Young's modulus and Poisson's ratio, computed for crystals of space group Pm

Below you'll find the Young's modulus and Poisson's ratio of 18 crystals of space group Pm. Everything was calculated in UPET 0.3.1 at the PET-OMat-S level.

```
crystal        Young's modulus (GPa)  Poisson's ratio
TaW4Mo3                       244.19             0.34
AlInB2N4                      202.66             0.31
Al4Ga2Sb3AsP2                  83.44             0.26
CoNiRhRu                      271.63             0.29
Ni6PtIrSi8                    185.27             0.32
Ga3In3SbAsP4                   82.33             0.26
Al2GaInSbAs3                   77.51             0.26
Nb2PtIrW4                     280.43             0.32
Hf2SiGeO8                     296.54             0.28
Pd4Si3Ge                      129.83             0.34
ZnCd7Te4Se2S2                  40.78             0.34
Al2GaIn3As6                    76.81             0.27
TaNi6Ir2Si3                   155.09             0.38
Ni3Sn2BiSb                     97.24             0.32
ZrV3Si4                       217.41             0.27
PdPtGe                        100.41             0.40
Mg2BeCd2HgS6                   53.47             0.34
VCoPt2Si4                     171.95             0.33
```

There's no obvious trend connecting Young's modulus with Poisson's ratio in these data. The range of Young's modulus runs from 40.78 GPa for ZnCd7Te4Se2S2 up to 296.54 GPa for Hf2SiGeO8.